The table below lists the elastic constant C13, Young's modulus and effective electron mass of 10 crystals that contain fluorine. All values were calculated with PBEsol in VASP.

```
crystal	C13 (GPa)	Young's modulus (GPa)	electron mass (mₑ)
Cs2HF (R-3m)	12.0	23.14	0.535
NaHF2 (R-3m)	28.5	29.12	0.617
CaIF (P4/nmm)	9.3	36.44	0.593
CsNaF2 (R-3m)	21.3	38.46	0.421
Li3AgH4F8 (R-3m)	32.3	40.13	0.697
BaClF (P4/nmm)	38.6	54.38	0.544
RbYF4 (R-3m)	31.2	69.57	0.520
Ba2SrF6 (P-3m1)	51.0	72.77	0.488
NaYF4 (R-3m)	26.0	83.46	0.560
ZrHfN2F2 (P-4m2)	105.0	217.25	1.183
```

The elastic constant C13 does not follow the effective electron mass in any clear way for these crystals. The largest effective electron mass belongs to ZrHfN2F2 (1.183 mₑ), and the smallest to CsNaF2 (0.421 mₑ).